Each row holds one of 14 crystals that contain indium. The columns give volume per atom, band gap and effective electron mass. The values come from calculations with PBE+D3(BJ) in SIESTA.

\begin{tabular}{lrrrr}
\hline
crystal & structure & volume per atom (Å³) & band gap (eV) & electron mass (mₑ) \\
\hline
In2HgS4 & spinel & 23.469 & 0.6 & 0.07 \\
In4Se3S & Cm & 28.900 & 0.3 & 0.07 \\
In4Se3S & P-6m2 & 28.724 & 0.3 & 0.07 \\
GaInSe2 & Pmn2\_1 & 27.535 & 0.4 & 0.08 \\
In2SeS & R3m & 28.058 & 0.4 & 0.09 \\
ZnIn2TeSe3 & Cm & 29.043 & 0.6 & 0.09 \\
AlGa2In3N6 & Cm & 13.504 & 0.7 & 0.09 \\
ZnIn2Se4 & Aem2 & 26.995 & 0.9 & 0.10 \\
ZnIn2S4 & spinel & 21.628 & 1.4 & 0.12 \\
Al2GaIn3N6 & Cm & 13.248 & 1.0 & 0.14 \\
Ga3InO6 & Cm & 11.817 & 1.5 & 0.20 \\
AlInP2 & P-4m2 & 22.985 & 1.6 & 0.31 \\
Al3InO6 & Cm & 10.690 & 2.9 & 0.34 \\
InAuCl4 & C2/m & 24.330 & 0.9 & 0.47 \\
\hline
\end{tabular}

At 29.043 Å³, ZnIn2TeSe3 has the largest volume per atom in the table. At the other end stands Al3InO6, with 10.690 Å³. Where the volume per atom is larger, the band gap is usually smaller. One exception is AlInP2. Its volume per atom of 22.985 Å³ exceeds the 13.248 Å³ of Al2GaIn3N6. Its band gap, 1.6 eV, is nevertheless larger than the 1.0 eV of Al2GaIn3N6. In the table, 6 crystals contain selenium. Their mean volume per atom is 28.209 Å³, against 17.709 Å³ for the rest.

Band gaps from PBE+D3(BJ) are typically too small compared with measurement.